# Computed effective electron mass, volume per atom and minimum direct gap of crystals that contain sodium

We look at 12 crystals that contain sodium in this table. The effective electron mass, volume per atom and minimum direct gap were calculated with PBEsol, using the unnamed code.

| crystal | electron mass (mₑ) | volume per atom (Å³) | minimum direct gap (eV) |
|---|---|---|---|
| Na2SO4 (Fddd) | 0.525 | 12.68 | 5.111 |
| NaAlO2 (R-3m) | 0.390 | 9.47 | 4.928 |
| Na2TiO3 (C2/c) | 2.573 | 10.90 | 3.425 |
| NaLiO2 (P6_3/mmc) | 1.314 | 10.33 | 2.268 |
| NaH2N (I-4) | 0.471 | 12.27 | 2.053 |
| NaLiCu2O2 (Immm) | 0.792 | 13.29 | 1.558 |
| NaLiIn2Se4 (C222_1) | 0.227 | 29.27 | 1.464 |
| Na6S5O (P31m) | 0.345 | 20.75 | 1.200 |
| Na3V6N11 (P4bm) | 1.414 | 13.81 | 1.186 |
| Na2LiCuTe2 (P-6m2) | 0.092 | 23.63 | 0.720 |
| KNaGa2Te4 (I422) | 0.223 | 29.33 | 0.520 |
| Na3P (ReO3 type) | 0.170 | 40.73 | 0.513 |

Compare the effective electron mass with the volume per atom. On the whole, a larger effective electron mass comes with a smaller volume per atom. Compare Na3V6N11 with NaAlO2. The effective electron mass is 1.414 mₑ for Na3V6N11 and 0.390 mₑ for NaAlO2. By the tendency, you would expect the opposite of what we find: the volume per atom of Na3V6N11 is larger, 13.81 Å³ against 9.47 Å³. Of all crystals here, Na2TiO3 has the largest effective electron mass: 2.573 mₑ. Na2LiCuTe2 has the smallest effective electron mass: 0.092 mₑ.